Below are lattice parameter a and density of states near the Fermi level of 12 crystals of space group P4/mmm that contain titanium. All values were calculated in GPAW 26.7.0 with WC.

| crystal | a (Å) | DOS within 0.2 eV of the Fermi level (states/eV per atom) |
|---|---|---|
| TiGa | 2.79 | 0.715 |
| Zr2TiAl | 3.04 | 1.054 |
| MgZr2Ti | 3.02 | 0.946 |
| Ti2InW | 3.27 | 0.662 |
| TiTaRu2 | 3.07 | 0.789 |
| Ti2NiW | 3.10 | 0.913 |
| TiRh2W | 2.79 | 0.900 |
| TiIn | 2.96 | 0.820 |
| TiMoGe4 | 3.30 | 0.384 |
| Ti2CuW | 3.16 | 0.967 |
| TiRu2Mo | 2.96 | 0.759 |
| Zr2TiZn | 3.07 | 1.132 |

These entries show no clear dependence of the lattice parameter a on the density of states near the Fermi level. The density of states near the Fermi level is highest for Zr2TiZn (1.132 states/eV per atom) and lowest for TiMoGe4 (0.384 states/eV per atom).